**Crystals of space group R32: band gap, formation energy and effective electron mass**

This table lists the band gap, formation energy and effective electron mass of 6 crystals of space group R32, which I calculated with LDA in GPAW. The mean atomic mass follows from the chemical formula alone, so it is not a computed result.

| crystal | mean atomic mass (u) | band gap (eV) | formation energy (eV/atom) | electron mass (mₑ) |
|---|---|---|---|---|
| TaNbCu2O6 | 49.7 | 0.5 | -2.280 | 0.6 |
| AlInO3 | 38.0 | 2.7 | -2.562 | 0.3 |
| LaYAl2O6 | 37.8 | 4.5 | -3.692 | 1.3 |
| TaNbH2O6 | 37.2 | 2.1 | -2.354 | 0.5 |
| AlGaO3 | 28.9 | 4.1 | -2.782 | 0.3 |
| ScAlO3 | 24.0 | 4.4 | -3.590 | 1.7 |

Sorted by formation energy, the crystals stand in exactly the reverse order of the one by band gap, without exception. The band gap ranges from 0.5 eV for TaNbCu2O6 up to 4.5 eV for LaYAl2O6. Keep in mind that LDA band gaps tend to be smaller than the measured gaps.